Calculated values of the band gap and formation energy are presented for 11 crystals of space group Imma that contain nitrogen. The calculations were carried out with GPAW 26.7.0 at the PBEsol level. Unlike the other columns, the mean atomic mass is determined by the formula and not by calculation.

```
crystal    band gap (eV)  formation energy (eV/atom)  mean atomic mass (u)
TiMoN                0.0                       -0.95                    53
La2AsN               0.0                       -1.19                    92
Nb2CN                0.0                       -0.95                    53
Zr3TiN4              0.0                       -1.91                    47
Si2PbN4              0.2                       -0.05                    46
ScAlN2               0.8                       -1.59                    25
Hf2SiN4              1.0                       -1.25                    63
LaVN2F2              1.4                       -2.07                    43
Si2GeN4              1.9                       -0.72                    26
ScAl2InN4            2.0                       -0.98                    34
Ge2SiN4              2.3                       -0.46                    33
```

The band gap and the mean atomic mass broadly move in opposite directions: where the former is larger, the latter is usually lower. Hf2SiN4 and Zr3TiN4 run counter to this tendency. The band gap of Hf2SiN4 (1.0 eV) exceeds that of Zr3TiN4 (0.0 eV), whereas the mean atomic mass of Hf2SiN4 (63 u) is higher than that of Zr3TiN4 (47 u).